Below are 11 crystals that contain silicon. We calculated their volumes per atom with revPBE+D4, using VASP. The mean atomic mass does not come from the calculations. You can get it from the formula alone.

```
crystal    structure  volume per atom (Å³)  mean atomic mass (u)
SiC      zinc blende                  10.2                 20.05
SiC         wurtzite                  10.2                 20.05
SiC           P6_3mc                  10.2                 20.05
SiO        CsCl type                  10.8                 22.04
TiSi2           Fddd                  13.6                 34.68
NiSi2       fluorite                  12.8                 38.29
HfSiO4      I4_1/amd                  10.8                 45.10
Ni2Si       P6_3/mmc                  10.5                 48.49
MoSi2         P6_222                  12.9                 50.71
TaSi2         P6_422                  14.2                 79.04
WSi2          I4/mmm                  13.2                 80.00
```

As a rule, a larger volume per atom comes with a higher mean atomic mass. There may be exceptions. Compare TiSi2 (volume per atom 13.6 Å³, mean atomic mass 34.68 u) with Ni2Si (volume per atom 10.5 Å³, mean atomic mass 48.49 u). TiSi2 has the larger volume per atom, yet the lower mean atomic mass.